Table of degree of spin polarisation near the Fermi level and net spin moment per atom for crystals of space group P3m1

For 11 crystals of space group P3m1 I calculated the degree of spin polarisation near the Fermi level and net spin moment per atom with PBE in FLEUR. The results are in the table that follows. The crystal structures were relaxed beforehand with PBEsol. The mean atomic mass in the table is not a calculated result. It follows directly from the chemical formula.

```
crystal    degree of spin polarisation (%)  mean atomic mass (u)  net moment per atom (μB)
FeCo                                     9                 57.39                       1.9
Co5Ni4Pt                                68                 72.45                       1.2
Co2PtRh                                 29                103.96                       1.1
MnCrAsP                                  7                 53.21                       1.0
CoNiCu2                                 35                 61.18                       0.5
Co3NiSiPb                               44                 78.46                       0.4
Co3NiSiSn                               34                 63.71                       0.3
NiCuPt                                  62                105.77                       0.2
TiVCN                                   19                 31.21                       0.2
In4CoCu3                                44                 88.61                       0.2
Co3NiSiGe                                8                 56.03                       0.1
```

The net spin moment per atom ranges from 0.1 μB for Co3NiSiGe to 1.9 μB for FeCo. Net spin moment per atom and mean atomic mass do not appear to be related in any obvious way here. Crystals that contain silicon (3 of them) average 0.3 μB in net spin moment per atom, while the remaining ones average 0.8 μB.